Mean nearest-neighbour distance, formation energy, minimum direct gap and density of crystals that contain niobium

The mean nearest-neighbour distance, formation energy, minimum direct gap and density of 10 crystals that contain niobium are given in the table. All of them were obtained from calculations with PBEsol in VASP 6.6.1.

```
crystal,structure,mean nearest-neighbour distance (Å),formation energy (eV/atom),minimum direct gap (eV),density (g/cm³)
TaNbAl2O8,C2,1.85,-2.942,2.89,6.71
SrNb2Pb3O9,P-3m1,2.11,-2.178,2.61,7.37
YTaNbAlO8,P2,1.93,-3.088,3.56,6.28
MgNb2O6,P4_2/mnm,1.99,-2.823,2.27,4.98
Li3NbO4,I-42m,1.90,-2.466,5.31,3.26
K6NbVSe8,R3,2.69,-1.030,1.28,3.40
BaNbNO2,P4mm,2.11,-2.400,1.14,6.48
BaScNbSnO6,R3m,2.11,-2.810,2.36,5.93
Nb2O5,Cmmm,1.93,-2.745,2.17,4.60
NbFeSb,half-Heusler,2.55,-0.418,1.23,8.80
```

As a rough guide, the crystals whose formation energy is higher are mostly also the ones whose mean nearest-neighbour distance is larger. The tendency does not hold for Li3NbO4 and MgNb2O6. Although Li3NbO4 has a higher formation energy (-2.466 eV/atom against -2.823 eV/atom), its mean nearest-neighbour distance (1.90 Å) is smaller than that of MgNb2O6 (1.99 Å). Of the crystals in the table, K6NbVSe8 has the largest mean nearest-neighbour distance (2.69 Å) and TaNbAl2O8 the smallest mean nearest-neighbour distance (1.85 Å).